The table below lists volume per atom, density, band gap and elastic constant C12 for 9 crystals of four elements, all calculated with PBE+U in the unnamed code.

\begin{tabular}{lrrrrr}
\hline
crystal & structure & volume per atom (Å³) & density (g/cm³) & band gap (eV) & C12 (GPa) \\
\hline
Li2ZrWO6 & P4/m & 11.91 & 5.367 & 2.18 & 101 \\
La2HfPbO6 & R-3 & 16.67 & 7.567 & 2.58 & 96 \\
La2ZrPbO6 & R-3 & 16.79 & 6.647 & 2.61 & 94 \\
La2TiPbO6 & R-3 & 15.46 & 6.753 & 2.31 & 93 \\
La2SnPbO6 & R-3 & 16.57 & 7.011 & 2.58 & 90 \\
GaInCu2O4 & P-3m1 & 12.88 & 6.055 & 0.83 & 79 \\
Sr2ZrNbO6 & P4/mmm & 13.97 & 5.414 & 0.00 & 78 \\
Ba2TiPbO6 & P4/mmm & 14.61 & 7.114 & 0.53 & 76 \\
ScGaCu2O4 & P-3m1 & 12.31 & 5.156 & 1.50 & 74 \\
\hline
\end{tabular}

As a rule, crystals with a larger band gap here also have a higher elastic constant C12, though not every pair follows it. The tendency does not hold for La2SnPbO6 compared with Li2ZrWO6. Although the band gap of La2SnPbO6 is larger, at 2.58 eV against 2.18 eV, its elastic constant C12 of 90 GPa is lower than the 101 GPa of Li2ZrWO6. If we split the table, the 4 crystals that contain lanthanum average 93 GPa in elastic constant C12, the remaining ones 82 GPa. The elastic constant C12 runs from 74 GPa for ScGaCu2O4 up to 101 GPa for Li2ZrWO6.